### Crystals that contain niobium: formation energy, volume per atom and density of states near the Fermi level

This brief covers 12 crystals that contain niobium. The formation energy, volume per atom and density of states near the Fermi level in the table come from my rVV10 calculations in VASP. Unlike the other columns, the mean atomic mass follows from the formula alone.

| crystal | structure | mean atomic mass (u) | formation energy (eV/atom) | volume per atom (Å³) | DOS within 0.2 eV of the Fermi level (states/eV per atom) |
|---|---|---|---|---|---|
| Zr2TaNbN4 | Pmm2 | 64.0 | −1.4445 | 11.68 | 0.344 |
| Hf2TaNbN4 | Pmm2 | 85.9 | −1.4332 | 11.47 | 0.309 |
| Ti2TaNbN4 | Pmm2 | 53.2 | −1.4148 | 10.43 | 0.424 |
| ZrTaNb2N4 | P3m1 | 64.3 | −1.2420 | 11.44 | 0.232 |
| NbMoTeSe3 | P3m1 | 92.2 | −0.5405 | 23.49 | 0.607 |
| Nb3Co3Si2Ge | P-6 | 64.9 | −0.4983 | 13.96 | 0.821 |
| Ti2NbSi4Ge2 | C222 | 49.6 | −0.3446 | 15.31 | 0.333 |
| NbSbSe4 | P-6m2 | 88.4 | −0.3206 | 25.22 | 0.832 |
| NbSnTeSe3 | P3m1 | 96.0 | −0.3070 | 25.93 | 0.653 |
| NbRu | CsCl type | 97.0 | −0.1844 | 16.35 | 1.664 |
| TaNb | CsCl type | 136.9 | 0.0022 | 18.62 | 1.494 |
| TaNbSi | P3m1 | 100.6 | 0.0232 | 18.14 | 0.495 |

- As a rule, the volume per atom is larger where the formation energy is higher, with some exceptions.
- Compare NbRu with NbMoTeSe3: NbRu has the higher formation energy (−0.1844 eV/atom versus −0.5405 eV/atom), but a volume per atom (16.35 Å³) that is smaller than that of NbMoTeSe3 (23.49 Å³).
- The crystals that contain selenium, 3 in number, average 24.88 Å³ in volume per atom, while the rest average 14.16 Å³.
- For volume per atom, the range runs from 10.43 Å³ for Ti2TaNbN4 up to 25.93 Å³ for NbSnTeSe3.